For 6 crystals that contain silver, we calculated the band gap and effective hole mass with LDA, using VASP 6.6.1. The results are collected in the following table. Before these calculations, all structures were relaxed with PBE. The mean atomic mass is taken from the formula of each crystal rather than from the calculations.

| crystal | band gap (eV) | mean atomic mass (u) | hole mass (mₑ) |
|---|---|---|---|
| LiInAg6O4 (R-3m) | 0.65 | 69 | 0.60 |
| Al2CuAgSe4 (Pc) | 0.70 | 68 | 0.32 |
| Al2CuAgSe4 (I-4) | 0.73 | 68 | 0.33 |
| KIn2AgS4 (I-4) | 0.74 | 63 | 2.34 |
| Cs4Ag2BiSb (Amm2) | 0.76 | 135 | 1.30 |
| SrAg4PbO4 (C2) | 1.74 | 79 | 1.39 |

Of all crystals here, Al2CuAgSe4 (Pc) comes out with the smallest effective hole mass, 0.32 mₑ. At the other end is KIn2AgS4, with 2.34 mₑ. In most cases, the crystal with the larger band gap also has the larger effective hole mass.

Al2CuAgSe4 (Pc) and LiInAg6O4 go against this tendency. With a band gap of 0.70 eV, Al2CuAgSe4 (Pc) is above LiInAg6O4 (0.65 eV), while the effective hole mass of Al2CuAgSe4 (Pc), 0.32 mₑ, is smaller than that of LiInAg6O4, 0.60 mₑ. Al2CuAgSe4 (I-4) and KIn2AgS4 have nearly the same band gap (0.73 eV and 0.74 eV), but clearly different values of the effective hole mass: 0.33 mₑ and 2.34 mₑ.